Mean nearest-neighbour distance, ionisation energy and electron affinity of films that contain germanium: Calculated Values

The table lists the mean nearest-neighbour distance, ionisation energy and electron affinity of 12 films that contain germanium, calculated with PBEsol in GPAW 26.7.0.

| crystal | crystal structure | film | mean nearest-neighbour distance (Å) | ionisation energy (eV) | electron affinity (eV) |
|---|---|---|---|---|---|
| Mg2Ge(111) | antifluorite | 11.0 Å | 2.7197 | 3.328 | 2.9 |
| Ge2SnO6(001) | C2/c | 5.3 Å | 1.7995 | 6.933 | 5.6 |
| CdGeP2(110) | I-42d | 4.0 Å | 2.3127 | 5.658 | 4.4 |
| GeSnSeS(110) | Pmc2_1 | 5.8 Å | 2.4655 | 4.844 | 3.6 |
| GeSnTeSe(010) | R3m | 4.2 Å | 2.6565 | 4.711 | 3.9 |
| HfGeTe4(110) | Cmc2_1 | 3.8 Å | 2.6808 | 5.066 | 3.9 |
| Si5Ge4C(100) | Imm2 | 3.7 Å | 2.1442 | 5.063 | 4.4 |
| GeO2(001) | rutile | 7.2 Å | 1.8409 | 7.000 | 6.5 |
| HgGeSe2(100) | Pmn2_1 | 7.8 Å | 2.4371 | 5.436 | 5.0 |
| GeSn2Te2Se(11-20) | P3m1 | 8.5 Å | 2.7723 | 4.607 | 4.1 |
| Ge2SnSe3(010) | Cm | 8.0 Å | 2.6117 | 4.788 | 4.0 |
| GeTe(001) | rock salt | 10.7 Å | 2.7224 | 4.692 | 4.2 |

The largest mean nearest-neighbour distance in the table belongs to GeSn2Te2Se(11-20), at 2.7723 Å, and the smallest to Ge2SnO6(001), at 1.7995 Å. In most pairs, the crystal with the larger mean nearest-neighbour distance has the lower ionisation energy. Compare HfGeTe4(110) with GeSnSeS(110): the mean nearest-neighbour distance is 2.6808 Å against 2.4655 Å, while the ionisation energy is 5.066 eV against 4.844 eV, so HfGeTe4(110) has the higher ionisation energy despite the larger mean nearest-neighbour distance. Likewise, the mean nearest-neighbour distance of HgGeSe2(100) is larger than that of Si5Ge4C(100), 2.4371 Å against 2.1442 Å, yet the ionisation energy of HgGeSe2(100) is higher, 5.436 eV against 5.063 eV.